### Values of band gap, electron affinity and ionisation energy across films that contain aluminium

The table below holds the band gap, electron affinity and ionisation energy of 11 films that contain aluminium, obtained from MS2 calculations performed in GPAW. All structures had been relaxed with PBEsol prior to these calculations.

```
crystal,crystal structure,film,band gap (eV),electron affinity (eV),ionisation energy (eV)
Al2GaP3(11-20),P3m1,5.8 Å,0.65,5.1,5.79
AlGa2As2N(100),I-4m2,3.7 Å,0.63,4.4,4.98
AlGaO3(10-11),R-3,8.1 Å,3.12,4.3,7.42
GaAlP2(11-20),R3m,7.7 Å,1.60,4.3,5.88
AlGaInAs3(11-20),P3m1,8.2 Å,1.26,4.0,5.30
AlGaAsP(010),Pmc2_1,13.6 Å,1.32,4.1,5.41
Al2Ga5N7(110),–,"11 Å, Al at the surface",1.85,3.7,5.55
Al4GaP5(100),I-4,13.0 Å,1.08,4.7,5.74
Al2Ga2GeO8(001),C2/m,22.9 Å,1.81,5.1,6.93
AlIn2N3(110),–,"11 Å, Al at the surface",0.46,4.9,5.34
GaAlAs2(010),Cm,6.0 Å,0.41,5.0,5.39
```

A larger band gap mostly goes with a higher ionisation energy. The trend does not hold for AlGaAsP(010) and Al2GaP3(11-20). Although the band gap of AlGaAsP(010) is larger (1.32 eV versus 0.65 eV), its ionisation energy, 5.41 eV, is lower than that of Al2GaP3(11-20), 5.79 eV. The comparison of AlGa2As2N(100) with GaAlAs2(010) shows the same kind of deviation, as AlGa2As2N(100) has a larger band gap, 0.63 eV compared with 0.41 eV, and nevertheless a lower ionisation energy, 4.98 eV compared with 5.39 eV. Among these crystals, the band gap of AlGaO3(10-11) is largest, at 3.12 eV. That of GaAlAs2(010) is smallest, at 0.41 eV.